# Calculated volume per atom and density of crystals of the CsCl type

The table lists the volume per atom and density of 10 crystals of the CsCl type, calculated with PBE in VASP.

```
crystal  volume per atom (Å³)  density (g/cm³)
GaIr                    14.34            15.17
OsTe                    18.56            14.22
AlIr                    13.73            13.26
MgRe                    16.10            10.86
VI                      24.17             6.11
AlFe                    11.88             5.79
CaPd                    22.15             5.49
CsB                     32.96             3.62
CsBe                    42.50             2.77
LiBe                    11.16             1.19
```

The data gave no indication that the density and the volume per atom were related. The density was obtained as the mean atomic mass divided by the volume per atom. With the mass in u and the volume in Å³, the quotient was multiplied by 1.6605 to give g/cm³.